Point defects in crystals that contain sulfur: maximum shift of a host atom and outward shift of the neighbours

For 8 point defects in crystals that contain sulfur, the maximum shift of a host atom and outward shift of the neighbours were calculated with LAMMPS 22 Jul 2025 at the Stillinger-Weber level and are given in the table.

| crystal | crystal structure | defect | max. shift of a host atom (Å) | mean outward shift of neighbours (Å) |
|---|---|---|---|---|
| ZnHgTeS | R3m | Hg-on-S antisite, cell of 28 atoms | 0.34 | 0.223 |
| Zn3TeSeS | P3m1 | Te-on-Se antisite, cell of 24 atoms | 0.15 | 0.115 |
| Zn5TeSeS3 | R3m | Se-on-S antisite (site 3 of 3), cell of 30 atoms | 0.12 | 0.077 |
| W2SeS3 | – | Se-on-S antisite (site 2 of 3), sheet, cell of 36 atoms | 0.03 | 0.017 |
| WSeS | – | Se-on-S antisite, sheet, cell of 36 atoms | 0.03 | 0.017 |
| ZnCdSeS | Pmc2_1 | S-on-Se antisite, cell of 32 atoms | 0.07 | −0.064 |
| Zn4TeSe2S | P3m1 | Te vacancy, cell of 31 atoms | 0.16 | −0.111 |
| ZnS | P6_3mc | Zn vacancy (site 2 of 2), +1.6% biaxial strain in the (0001) plane, cell of 31 atoms | 0.34 | −0.319 |

The outward shift of the neighbours is largest for the Hg-on-S antisite in ZnHgTeS (0.223 Å) and smallest for the Zn vacancy in ZnS (−0.319 Å). The values show no clear connection between maximum shift of a host atom and outward shift of the neighbours. For the 4 crystals that contain tellurium, the mean outward shift of the neighbours is 0.076 Å. The rest have a mean of −0.087 Å.